The table lists the mean nearest-neighbour distance, density and maximum atomic spin moment of 6 crystals of three elements, calculated with LDA+U in the unnamed code.

| crystal | structure | mean nearest-neighbour distance (Å) | density (g/cm³) | max. spin moment of an atom (μB) |
|---|---|---|---|---|
| Fe2CoO4 | spinel | 1.981 | 5.26 | 3.9 |
| Ga2CoO4 | spinel | 1.963 | 6.16 | 2.5 |
| V2CoO4 | spinel | 1.960 | 5.19 | 2.5 |
| ErRh3C | Pm-3m | 2.208 | 11.95 | 3.0 |
| Al2CoO4 | spinel | 1.906 | 4.53 | 2.4 |
| DyNiSb | half-Heusler | 2.686 | 9.55 | 4.9 |

In general, the maximum atomic spin moment rises with the mean nearest-neighbour distance, although not in every case. ErRh3C departs from this tendency: its mean nearest-neighbour distance is larger than that of Fe2CoO4 (2.208 Å against 1.981 Å), yet its maximum atomic spin moment is smaller (3.0 μB against 3.9 μB).

The mean nearest-neighbour distance hardly separates Fe2CoO4 (1.981 Å) from Ga2CoO4 (1.963 Å), while the maximum atomic spin moment does: 3.9 μB against 2.5 μB. Of all entries, DyNiSb reaches the largest maximum atomic spin moment (4.9 μB), while Al2CoO4 shows the smallest (2.4 μB).